The table holds 9 crystals of space group P-4m2 that contain carbon. It lists their band gap and volume per atom. VASP 6.6.1 was used to compute these with LAK. Unlike the other values, the mean atomic mass is not computed. It comes from the formula alone.

```json
[
  {"crystal": "GeSiC2", "band gap (eV)": 2.27, "mean atomic mass (u)": 31.18, "volume per atom (Å³)": 11.37},
  {"crystal": "GeSnC2", "band gap (eV)": 2.03, "mean atomic mass (u)": 53.84, "volume per atom (Å³)": 14.42},
  {"crystal": "SiSnC2", "band gap (eV)": 1.81, "mean atomic mass (u)": 42.70, "volume per atom (Å³)": 13.21},
  {"crystal": "Si7C", "band gap (eV)": 0.27, "mean atomic mass (u)": 26.08, "volume per atom (Å³)": 17.63},
  {"crystal": "GeSn2C", "band gap (eV)": 0.00, "mean atomic mass (u)": 80.52, "volume per atom (Å³)": 22.82},
  {"crystal": "SiGe2C", "band gap (eV)": 0.00, "mean atomic mass (u)": 46.34, "volume per atom (Å³)": 16.91},
  {"crystal": "Ge3C", "band gap (eV)": 0.00, "mean atomic mass (u)": 57.48, "volume per atom (Å³)": 17.86},
  {"crystal": "SiSn2C", "band gap (eV)": 0.00, "mean atomic mass (u)": 69.38, "volume per atom (Å³)": 22.18},
  {"crystal": "NbSiC2", "band gap (eV)": 0.00, "mean atomic mass (u)": 36.25, "volume per atom (Å³)": 12.72}
]
```

GeSn2C has the largest volume per atom in the table, at 22.82 Å³. GeSiC2 has the smallest, at 11.37 Å³. Crystals with a larger volume per atom mostly have a higher mean atomic mass as well. This is a tendency, not a strict rule. Si7C and SiSnC2 go against this tendency. Si7C has the larger volume per atom, 17.63 Å³ against 13.21 Å³. Yet its mean atomic mass is lower, 26.08 u against 42.70 u. A similar volume per atom does not mean a similar mean atomic mass. Si7C and Ge3C show this. Their volumes per atom are 17.63 Å³ and 17.86 Å³, their mean atomic masses 26.08 u and 57.48 u.